For this exercise we took 12 films with (11-20) faces that contain silver and calculated their mean nearest-neighbour distance and surface energy with PET-OMAD-S, using UPET. The results are in the table.

| crystal | crystal structure | film | mean nearest-neighbour distance (Å) | surface energy (J/m²) |
|---|---|---|---|---|
| CoAgO2(11-20) | R-3m | 4.3 Å | 1.884 | 1.58 |
| Ba2Ag2CS(11-20) | P-6m2 | 4.3 Å | 2.343 | 0.37 |
| ScAgS2(11-20) | R3m | 3.7 Å | 2.425 | 0.45 |
| CuAgBr2(11-20) | R3m | 6.1 Å | 2.432 | 0.03 |
| Cu2Ag(11-20) | P-3m1 | 4.0 Å | 2.472 | 1.54 |
| CuAgAuSn(11-20) | P3m1 | 4.2 Å | 2.569 | 0.87 |
| AgAu2Sn(11-20) | P-6m2 | 6.2 Å | 2.725 | 0.77 |
| Ag(11-20) | R-3m | 5.7 Å | 2.752 | 1.20 |
| BaAgAs(11-20) | P6_3/mmc | 4.6 Å | 2.756 | 0.69 |
| Li4Ag2PbBi(11-20) | R3m | 11.8 Å | 2.758 | 0.51 |
| InAgSn(11-20) | P3m1 | 5.2 Å | 2.827 | 0.55 |
| AgSbTe2(11-20) | R-3m | 6.5 Å | 2.870 | 0.50 |

The mean nearest-neighbour distance was largest for AgSbTe2(11-20) at 2.870 Å and smallest for CoAgO2(11-20) at 1.884 Å. We also compared the surface energy with the mean nearest-neighbour distance, but in this table the two showed no clear relation.